# Results for crystals of space group C2/m: minimum direct gaps

We calculated the minimum direct gaps of 15 crystals of space group C2/m with PBEsol in CP2K. The table reports the results. The calculations start from structures relaxed with another method, r2SCAN. The mean atomic mass is not a result of the calculations. It follows directly from the formula.

```
crystal     minimum direct gap (eV)  mean atomic mass (u)
Zr3HfO8                       3.710                  48.3
ZrIn2F6                       3.139                  48.3
Al2Ga2GeO8                    3.049                  30.3
ZrHf2TiO8                     2.450                  52.0
Hf2N2O                        2.297                  80.2
NaAuO2                        1.487                  63.0
GaInO3                        1.385                  46.5
ScInN2                        1.254                  46.9
Al3In5N8                      1.251                  47.9
Na3In2CoO6                    1.201                  37.8
YCN                           1.197                  38.3
Y5Al3N8                       0.965                  39.8
ZrPtSn2S8                     0.763                  65.0
Si3Ge2                        0.740                  45.9
Zr3HfSe8                      0.265                  90.3
```

Of all crystals in the table, Zr3HfO8 has the largest minimum direct gap, at 3.710 eV. The smallest minimum direct gap belongs to Zr3HfSe8, at 0.265 eV. No clear trend links the mean atomic mass to the minimum direct gap here. A mean minimum direct gap of 2.226 eV holds for the 7 crystals that contain oxygen. The rest have a mean of 1.197 eV.